**On the band gap and effective electron mass of sheets that contain selenium**

The table below collects the band gap and effective electron mass of 8 sheets that contain selenium, all of them calculated with PBE in GPAW.

```
crystal         band gap (eV)  electron mass (mₑ)
Bi5SbSe9                0.750               0.116
Bi3Sb3Se5S4             0.625               0.138
Ge2SnSb6Te6Se6          0.466               0.101
In6Se5S                 1.482               0.191
MnBi2Te2Se2             0.556               0.109
SiSn3Se4S4              0.656               0.337
AlGaIn2Se4              1.616               0.195
GeSn2Sb6Te6Se6          0.384               0.101
```

Of the crystals listed, AlGaIn2Se4 has the largest band gap, 1.616 eV, and GeSn2Sb6Te6Se6 the smallest, at 0.384 eV. A tendency can be seen between the two properties, in that a larger band gap usually comes with a larger effective electron mass. Compare In6Se5S and SiSn3Se4S4. Although the band gap of In6Se5S is larger (1.482 eV against 0.656 eV), its effective electron mass (0.191 mₑ) is smaller than the 0.337 mₑ of SiSn3Se4S4. Grouping the crystals shows a mean band gap of 0.469 eV for the 3 that contain tellurium, set against 1.026 eV for all the others.